Comparison of outward shift of the neighbours and maximum shift of a host atom across point defects in crystals that contain sodium

For 17 point defects in crystals that contain sodium, the outward shift of the neighbours and maximum shift of a host atom were calculated with SevenNet-l3i5, using SevenNet 0.13.0, and the results are collected in the following table.

\begin{tabular}{lrrrr}
\hline
crystal & crystal structure & defect & mean outward shift of neighbours (Å) & max. shift of a host atom (Å) \\
\hline
NaLiTaNbO6 & R3 & Ta vacancy, cell of 39 atoms & 0.413 & 0.57 \\
NaYS2 & R-3m & Y vacancy, cell of 27 atoms & 0.175 & 0.18 \\
NaRhO2 & R-3m & Rh-on-Na antisite, −3\% biaxial strain in the (0001) plane, cell of 28 atoms & -0.122 & 0.14 \\
NaLiTa2O6 & R3 & Ta vacancy (site 1 of 2), cell of 39 atoms & 0.207 & 0.53 \\
NaZnAs & P4/nmm & As-on-Na antisite, cell of 24 atoms & 0.012 & 0.29 \\
Na2S & antifluorite & S vacancy, cell of 47 atoms & 0.296 & 0.30 \\
K2Na3F5 & R-3m & F vacancy (site 2 of 3), cell of 29 atoms & 0.157 & 0.20 \\
NaSr2LaTi4O12 & P-42m & Ti-on-Sr antisite (20-fold site), cell of 40 atoms & -0.069 & 0.72 \\
Na6BrCl5 & C2/m & Br-on-Cl antisite (site 1 of 3), cell of 36 atoms & 0.072 & 0.08 \\
Na3VH6O7 & R3 & O vacancy (4-fold site), cell of 33 atoms & 0.350 & 0.35 \\
Na2Li2TeSe & R3m & Na vacancy (next to 6 Li, 3 Se and 1 Te), cell of 23 atoms & -0.190 & 0.47 \\
Th3Na & Cu3Au type & Na vacancy, cell of 31 atoms & -0.149 & 0.15 \\
NaCuO & I4/mmm & Na vacancy, cell of 35 atoms & 0.158 & 0.19 \\
NaLiAl2O4 & C2/m & Na-on-Li antisite, cell of 32 atoms & 0.042 & 0.06 \\
Na6BiP & P-6m2 & Na vacancy (3-fold site), cell of 23 atoms & -0.065 & 0.24 \\
Na2ZnS2 & Ibam & S vacancy, cell of 29 atoms & -0.286 & 0.55 \\
NaLiNb2O6 & R3 & Li vacancy, cell of 39 atoms & 0.126 & 0.17 \\
\hline
\end{tabular}

When the outward shift of the neighbours is compared with the maximum shift of a host atom, no consistent pattern is found for these crystals.